### Calculated shear modulus and volume per atom of crystals of space group Pnnm

The following table gives shear modulus and volume per atom for 13 crystals of space group Pnnm. The values were obtained from PBE calculations performed with VASP. The mean atomic mass column follows from the formulas and is not an outcome of the calculations.

```
crystal	mean atomic mass (u)	shear modulus (GPa)	volume per atom (Å³)
SrCl2	53	7.90	34.23
InTe	121	12.45	33.63
CaCl2	37	12.11	29.11
InSe	97	13.81	28.76
InS	73	14.78	26.11
RuSb2	115	78.12	21.80
OsAs2	113	119.09	17.42
RuAs2	84	106.08	17.18
FeAs2	69	111.86	15.30
OsP2	84	156.93	14.96
RuP2	54	139.22	14.69
FeP2	39	154.47	12.69
WMoN2	77	231.50	10.16
```

Volume per atom and shear modulus broadly run against each other in this set, with a larger volume per atom usually matched by a lower shear modulus. InTe and CaCl2 run against this tendency. The volume per atom of InTe is larger (33.63 Å³ against 29.11 Å³), yet its shear modulus is higher (12.45 GPa against 12.11 GPa). Of the crystals listed, 3 contain indium. Their mean shear modulus is 13.68 GPa, while that of the others is 111.73 GPa. Along InS 14.78 GPa, InSe 13.81 GPa, InTe 12.45 GPa, the shear modulus declines consistently as the varying element descends its group.